### Comparing mean nearest-neighbour distance, formation energy and Fermi velocity across crystals of space group Cmmm

Below are 10 crystals of space group Cmmm. Their mean nearest-neighbour distance, formation energy and Fermi velocity come from calculations with PBEsol in Quantum ESPRESSO 7.5.

| crystal | mean nearest-neighbour distance (Å) | formation energy (eV/atom) | mean Fermi velocity (×10⁵ m/s) |
|---|---|---|---|
| SrLa | 3.724 | 0.186 | 2.392 |
| AgIr3 | 2.711 | 0.376 | 3.207 |
| AgRu3 | 2.697 | 0.537 | 3.534 |
| TiTa | 2.807 | 0.058 | 3.692 |
| HfTa3 | 2.819 | 0.091 | 3.777 |
| TiAl2W | 2.729 | -0.208 | 4.233 |
| VMo | 2.596 | -0.102 | 5.355 |
| TaNb | 2.834 | 0.002 | 5.448 |
| NbMo3 | 2.699 | -0.060 | 7.080 |
| TaW3 | 2.725 | -0.063 | 7.493 |

The formation energy is highest for AgRu3, at 0.537 eV/atom. It is lowest for TiAl2W, at -0.208 eV/atom. Crystals with a higher Fermi velocity mostly have a lower formation energy. This is a trend, not a strict rule. An exception is NbMo3. Its Fermi velocity is higher than that of TiAl2W, at 7.080 ×10⁵ m/s against 4.233 ×10⁵ m/s. Its formation energy is higher, though, at -0.060 eV/atom against -0.208 eV/atom.